For 7 crystals of space group Cm, the minimum direct gaps listed here come from calculations with LDA, carried out in CP2K. The crystal structures used here had previously been brought to equilibrium with PBEsol. Unlike the other columns, the mean atomic mass needs no calculation of this kind, since it comes straight from the formula.

```
crystal     mean atomic mass (u)  minimum direct gap (eV)
Sc2AlInN4                     36                    1.504
Ge2Bi2Te5                    133                    0.234
Zn3CdO4                       47                    0.231
Al3In2BN6                     34                    1.664
Cd4Pb4SeS7                    99                    1.518
Zn2Al3GaO8                    29                    2.277
Al2Ga2InN5                    38                    1.669
```

- The minimum direct gap spans a range from 0.231 eV for Zn3CdO4 up to 2.277 eV for Zn2Al3GaO8.
- In most cases, the crystals with the higher mean atomic mass turn out to be the ones with the smaller minimum direct gap.
- Ge2Bi2Te5 and Zn3CdO4 go against the tendency: Ge2Bi2Te5 has the higher mean atomic mass of the two (133 u against 47 u), while its minimum direct gap is larger (0.234 eV against 0.231 eV).
- A mean minimum direct gap of 1.778 eV for the 4 crystals that contain aluminium stands against 0.661 eV for all the others.